# Calculated lattice parameter a, density and formation energy of crystals of space group P3m1 that contain sulfur

Listed below are the lattice parameter a, density and formation energy of 11 crystals of space group P3m1 that contain sulfur. The numbers come from calculations with PBE+D3(BJ) as the method and VASP as the code. Unlike the other columns, the mean atomic mass needs no calculation. It is fixed by the chemical formula.

\begin{tabular}{lrrrr}
\hline
crystal & mean atomic mass (u) & a (Å) & density (g/cm³) & formation energy (eV/atom) \\
\hline
Re4Se3S5 & 95.2 & 3.14 & 9.04 & -0.2720 \\
WMo3SeS7 & 64.6 & 3.16 & 6.10 & -0.9472 \\
Ti2WMoS8 & 52.7 & 3.22 & 4.92 & -1.1055 \\
Mo4Te3Se2S3 & 85.1 & 3.31 & 6.97 & -0.5989 \\
WMoTe2S2 & 99.9 & 3.32 & 8.15 & -0.5252 \\
VSbS4 & 50.2 & 3.47 & 4.19 & -0.4968 \\
Ga8Te4SeS3 & 77.7 & 3.87 & 4.96 & -0.4321 \\
Sn5Te4Se5S & 102.1 & 3.91 & 6.26 & -0.2446 \\
Ga2Cu2Se3S & 66.9 & 3.93 & 5.43 & -0.1765 \\
Bi8Se3S & 161.7 & 4.16 & 9.02 & -0.1888 \\
Cd2Hg2TeS3 & 106.2 & 4.28 & 6.35 & -0.3327 \\
\hline
\end{tabular}

The highest density in this set belongs to Re4Se3S5 (9.04 g/cm³) and the lowest to VSbS4 (4.19 g/cm³). In most pairs of crystals, the one with the higher density also has the higher mean atomic mass. The tendency does not hold for Re4Se3S5 compared with Cd2Hg2TeS3. With 9.04 g/cm³ its density is higher than the 6.35 g/cm³ of Cd2Hg2TeS3, while its mean atomic mass of 95.2 u is lower than 106.2 u. Why is Cd2Hg2TeS3 less dense than Re4Se3S5 when its atoms are heavier? They take up more room, at 27.8 Å³ per atom against 17.5 Å³. Likewise, the density of WMo3SeS7 is higher than that of Ga8Te4SeS3, with 6.10 g/cm³ against 4.96 g/cm³, while the mean atomic mass of WMo3SeS7 is lower, at 64.6 u against 77.7 u. Density is the mean atomic mass divided by the volume per atom. For Ga8Te4SeS3 the heavier atoms are outweighed by the larger volume, 26.0 Å³ compared with 17.6 Å³ for WMo3SeS7, so Ga8Te4SeS3 ends up less dense. Although Re4Se3S5 (9.04 g/cm³) and Bi8Se3S (9.02 g/cm³) hardly differ in density, the mean atomic mass is 95.2 u for the first and 161.7 u for the second.